**Calculated maximum gap near the Fermi level and maximum atomic spin moment for point defects in crystals that contain oxygen**

This table covers 7 point defects in crystals that contain oxygen. It shows maximum gap near the Fermi level and maximum atomic spin moment. Each value is a revPBE result from SIESTA 5.4.2. The geometry was not relaxed here. That step used PBEsol beforehand.

| crystal | crystal structure | defect | max. gap near the Fermi level (eV) | max. spin moment of an atom (μB) |
|---|---|---|---|---|
| Zr3HfO8 | Amm2 | La-doped, cell of 24 atoms | 4.0 | 0.124 |
| V2AlAuO7 | C2 | Zr-doped, cell of 33 atoms | 1.0 | 0.443 |
| SrTiO3 | cubic perovskite | 8.33% N | 1.3 | 0.589 |
| Sr2HfTiO6 | I4/m | 8.33% N | 1.9 | 0.601 |
| Si2SnO6 | C2 | N-doped, cell of 36 atoms | 2.4 | 0.651 |
| ZrHf3O8 | P-42m | Hf vacancy (site 2 of 2), cell of 23 atoms | 3.1 | 0.695 |
| CsLiMoO4 | F-43m | Co-doped, cell of 28 atoms | 1.8 | 2.038 |

Knowing the maximum atomic spin moment of a crystal here does not help predict its maximum gap near the Fermi level. At the top of the range is Co-doped CsLiMoO4, with the largest maximum atomic spin moment: 2.038 μB. At the bottom is La-doped Zr3HfO8, with 0.124 μB.